### On the defect formation energy, outward shift of the neighbours and maximum shift of a host atom of germanium vacancies

The following table gives the calculated defect formation energy, outward shift of the neighbours and maximum shift of a host atom of 12 germanium vacancies. The calculations were carried out with LDA in CP2K 2026.2.

| crystal | crystal structure | defect | defect formation energy (eV) | mean outward shift of neighbours (Å) | max. shift of a host atom (Å) |
|---|---|---|---|---|---|
| Ge2SnTe2Se | P3m1 | Ge vacancy (next to 3 Se and 3 Te), cell of 23 atoms | 0.49 | 0.00 | 0.48 |
| GeSb2Te4 | R3m | Ge vacancy, cell of 27 atoms | 0.92 | −0.02 | 0.23 |
| GeSnO2 | P4/nmm | Ge vacancy, cell of 31 atoms | 1.12 | 0.24 | 0.24 |
| Ge7Sn | Pmn2_1 | Ge vacancy (site 6 of 7), cell of 31 atoms | 2.15 | −0.27 | 0.47 |
| Si2GeSn | Pmm2 | Ge vacancy, cell of 31 atoms | 2.35 | −0.25 | 0.49 |
| Ge | diamond | Ge vacancy, cell of 31 atoms | 2.70 | −0.35 | 0.35 |
| SiGe | Imm2 | Ge vacancy (next to 3 Ge and 1 Si), cell of 31 atoms | 2.77 | −0.22 | 0.32 |
| SiGe5 | Imm2 | Ge vacancy (next to 4 Ge), cell of 29 atoms | 2.82 | −0.32 | 0.41 |
| Si2Ge | C2/m | Ge vacancy, −3% biaxial strain in the (001) plane, cell of 35 atoms | 3.11 | −0.34 | 0.45 |
| Si3Ge5 | P3m1 | Ge vacancy (site 5 of 5), cell of 31 atoms | 3.20 | −0.18 | 0.31 |
| Si7Ge3 | C2 | Ge vacancy (site 2 of 2), cell of 39 atoms | 3.60 | −0.39 | 0.51 |
| Si3Ge | Pmn2_1 | Ge vacancy, cell of 31 atoms | 3.66 | −0.35 | 0.51 |

The outward shift of the neighbours and the defect formation energy are broadly related in the opposite sense, a larger outward shift of the neighbours usually going with a lower defect formation energy. The tendency does not hold for the Ge vacancy in Si3Ge5 and the Ge vacancy in Ge. Here the Ge vacancy in Si3Ge5 has the larger outward shift of the neighbours (−0.18 Å, against −0.35 Å for the Ge vacancy in Ge), but its defect formation energy, 3.20 eV, is higher than the 2.70 eV found for the Ge vacancy in Ge.